Using SevenNet 0.13.0 with SevenNet-0, we calculated the mean nearest-neighbour distance and formation energy of 10 crystals of three elements. The table summarises these values.

| crystal | mean nearest-neighbour distance (Å) | formation energy (eV/atom) |
|---|---|---|
| GaBSb2 (R3m) | 2.38 | 0.26 |
| CoCu2Sn (Cmcm) | 2.58 | 0.05 |
| Cd4Se3S (Pm) | 2.63 | -0.63 |
| HfMo2N3 (Immm) | 2.15 | -0.83 |
| Eu2TeSe (R-3m) | 3.15 | -1.87 |
| GeSiO3 (Amm2) | 1.75 | -1.88 |
| SiGeO4 (P6_3mc) | 1.63 | -2.19 |
| Zr3GeO8 (Pmmm) | 2.05 | -2.85 |
| HfSi3O8 (P3m1) | 1.65 | -2.93 |
| HfSiO4 (P2_1) | 1.73 | -3.07 |

Crystals with a larger mean nearest-neighbour distance mostly have a higher formation energy as well, although this is a tendency rather than a strict rule. Compare Eu2TeSe with GaBSb2. Although the mean nearest-neighbour distance of Eu2TeSe (3.15 Å) is larger than that of GaBSb2 (2.38 Å), the formation energy of Eu2TeSe (-1.87 eV/atom) is lower than that of GaBSb2 (0.26 eV/atom). For the 5 crystals that contain oxygen, the mean formation energy comes to -2.58 eV/atom. The remaining crystals average -0.60 eV/atom.